### Distance to the site's neighbours and change in volume per atom of point defects in crystals that contain silicon

Each row is one of 17 point defects in crystals that contain silicon, with its calculated distance to the site's neighbours and change in volume per atom. The method was LDA, and the program was the unnamed code.

```
crystal,crystal structure,defect,mean distance to neighbours (Å),change in volume (%)
SiGe2C,R3m,"P-doped, cell of 28 atoms",1.83,-0.062
SiC,P6_3mc,"Ge-doped, cell of 32 atoms",1.94,0.871
Si7Ge3,Cm,"B-doped, cell of 30 atoms",2.05,-3.171
Si4Ge3C,Cm,"B-doped, cell of 32 atoms",2.07,0.676
Si4Ge2C,Cm,"Mg-doped, cell of 28 atoms",2.08,0.925
Si2Ge3Sn,P3m1,12.5% B,2.14,-3.830
TiSiC2,P3m1,"P-doped, cell of 48 atoms",2.27,2.049
Co3Ni2Si10,C2/m,"Fe-doped, cell of 30 atoms",2.27,-0.074
SiGe3,C2/m,"Mn-doped, cell of 48 atoms",2.34,-0.009
SiGe2Sn,P3m1,"V-doped, +2% biaxial strain in the (0001) plane, cell of 36 atoms",2.41,-0.128
SiGe9,R3m,"As-doped, cell of 40 atoms",2.47,0.895
Si4GeSn3,P-43m,"As-doped, cell of 32 atoms",2.47,0.476
NiPtSi2,Pmn2_1,"Fe-doped, cell of 32 atoms",2.52,-0.293
Si3Sn,P-4m2,10% In,2.53,-0.080
Si2Ge3C,Imm2,6.67% Bi,2.53,2.750
Ta2Si,Ibam,"Ga-doped, −1% biaxial strain in the (100) plane, cell of 24 atoms",2.60,0.321
NiRuSi2,P2_1,25% Ir,2.63,0.392
```

NiRuSi2 with 25% Ir has the largest distance to the site's neighbours in the table, 2.63 Å. P-doped SiGe2C has the smallest distance to the site's neighbours, 1.83 Å. The distance to the site's neighbours does not follow the change in volume per atom in any clear way. The crystals that contain carbon, 6 of them, have a mean distance to the site's neighbours of 2.12 Å. For those that do not, it is 2.40 Å.